**Calculated maximum zone-centre phonon frequency without LO shift, minimum optical phonon frequency and effective hole mass of crystals that contain fluorine**

The table lists the maximum zone-centre phonon frequency without LO shift, minimum optical phonon frequency and effective hole mass of 9 crystals that contain fluorine, calculated with PBE in SIESTA.

| crystal | max. phonon at Γ, no LO shift (cm⁻¹) | min. optical phonon at Γ (cm⁻¹) | hole mass (mₑ) |
|---|---|---|---|
| LaH2F (P4/mmm) | 1169.5 | −266.35 | 0.58 |
| ScH2F (P4/mmm) | 1462.8 | −252.66 | 0.66 |
| RbTlF4 (P4/mbm) | 484.7 | −98.18 | 1.33 |
| GaTlF4 (I-4m2) | 565.0 | −59.56 | 1.49 |
| LaScF6 (P-3m1) | 549.6 | −177.78 | 1.68 |
| LuScF6 (P-3m1) | 567.1 | −45.14 | 2.65 |
| SrMgF4 (R-3m) | 374.3 | −115.22 | 3.44 |
| Cs2NaBiF6 (Fm-3m) | 451.7 | −41.22 | 5.49 |
| CsGaF4 (I-4m2) | 579.2 | −31.20 | 5.55 |

LaH2F sits at the bottom in effective hole mass with 0.58 mₑ. CsGaF4 sits at the top with 5.55 mₑ. Where the effective hole mass is larger, the minimum optical phonon frequency is usually higher too. LaScF6 has a larger effective hole mass than RbTlF4 (1.68 mₑ against 1.33 mₑ). Its minimum optical phonon frequency is nevertheless lower: −177.78 cm⁻¹ against −98.18 cm⁻¹. SrMgF4 and GaTlF4 also go against the tendency. The effective hole mass of SrMgF4 is larger (3.44 mₑ vs. 1.49 mₑ), but its minimum optical phonon frequency (−115.22 cm⁻¹) is lower than that of GaTlF4 (−59.56 cm⁻¹). Where the phonon table gives a negative frequency, the frequency is imaginary, and the structure is not stable in the form computed.